**Results for crystals of four elements: formation energy and net spin moment per atom**

The table lists the formation energy and net spin moment per atom of 10 crystals of four elements, all calculated with PBE+U in VASP.

```json
[
  {"crystal": "Rb3Mn2ZnF9 (P6_3/mmc)", "formation energy (eV/atom)": -2.940, "net moment per atom (μB)": 0.0},
  {"crystal": "VTlNiO4 (Pnma)", "formation energy (eV/atom)": -1.547, "net moment per atom (μB)": 0.0},
  {"crystal": "Tl2NiAsO4 (P2_1)", "formation energy (eV/atom)": -1.217, "net moment per atom (μB)": 0.1},
  {"crystal": "Cs2Li3CoO4 (Ibam)", "formation energy (eV/atom)": -1.776, "net moment per atom (μB)": 0.0},
  {"crystal": "LiGd4Mg3Cd4 (Amm2)", "formation energy (eV/atom)": -0.213, "net moment per atom (μB)": 2.7},
  {"crystal": "BaGaNiF7 (C2/c)", "formation energy (eV/atom)": -3.130, "net moment per atom (μB)": 0.2},
  {"crystal": "CrTl2FeF7 (Imma)", "formation energy (eV/atom)": -2.576, "net moment per atom (μB)": 0.6},
  {"crystal": "Mg2Nb2VO8 (C2/c)", "formation energy (eV/atom)": -2.962, "net moment per atom (μB)": 0.0},
  {"crystal": "Gd4Ga6FeGe6 (Im-3m)", "formation energy (eV/atom)": -0.463, "net moment per atom (μB)": 0.0},
  {"crystal": "NaBe3FeF9 (P-6c2)", "formation energy (eV/atom)": -3.287, "net moment per atom (μB)": 0.3}
]
```

In these data, the net spin moment per atom does not follow the formation energy in any clear way.